We look at 8 point defects in crystals that contain thallium in this table. The gap between filled and empty levels, distance to the site's neighbours, maximum atomic spin moment and change in volume per atom were calculated with r2SCAN, using VASP 6.6.1.

<table>
<tr><th>crystal</th><th>crystal structure</th><th>defect</th><th>gap between filled and empty levels (eV)</th><th>mean distance to neighbours (Å)</th><th>max. spin moment of an atom (μB)</th><th>change in volume (%)</th></tr>
<tr><td>TlCl</td><td>Cmcm</td><td>Te-doped, cell of 24 atoms</td><td>0.2</td><td>3.2830</td><td>0.350</td><td>2.092</td></tr>
<tr><td>TlBS3</td><td>P2_1/c</td><td>25% Si</td><td>0.7</td><td>3.1716</td><td>0.235</td><td>1.517</td></tr>
<tr><td>NaTlO2</td><td>R-3m</td><td>N-doped, cell of 28 atoms</td><td>0.5</td><td>2.4311</td><td>0.542</td><td>0.740</td></tr>
<tr><td>VTl3Se4</td><td>I-43m</td><td>Cl-doped, cell of 32 atoms</td><td>0.0</td><td>2.2619</td><td>1.210</td><td>0.284</td></tr>
<tr><td>AlTlS2</td><td>P6_3/mmc</td><td>Mn-doped, cell of 32 atoms</td><td>0.0</td><td>2.4729</td><td>3.876</td><td>0.279</td></tr>
<tr><td>Tl3AsSe3</td><td>R3m</td><td>P-doped, cell of 28 atoms</td><td>0.2</td><td>2.2599</td><td>0.240</td><td>-0.904</td></tr>
<tr><td>NaCa2TlI6</td><td>Amm2</td><td>Se-doped, cell of 30 atoms</td><td>0.3</td><td>2.9877</td><td>0.343</td><td>-1.563</td></tr>
<tr><td>AlTlF4</td><td>P4/mmm</td><td>12.5% O</td><td>0.0</td><td>1.8889</td><td>0.640</td><td>-1.583</td></tr>
</table>

Compare the gap between filled and empty levels with the maximum atomic spin moment. On the whole, a larger gap between filled and empty levels comes with a smaller maximum atomic spin moment. Compare N-doped NaTlO2 with P-doped Tl3AsSe3. The gap between filled and empty levels is 0.5 eV for N-doped NaTlO2 and 0.2 eV for P-doped Tl3AsSe3. By the tendency, you would expect the opposite of what we find: the maximum atomic spin moment of N-doped NaTlO2 is larger, 0.542 μB against 0.240 μB.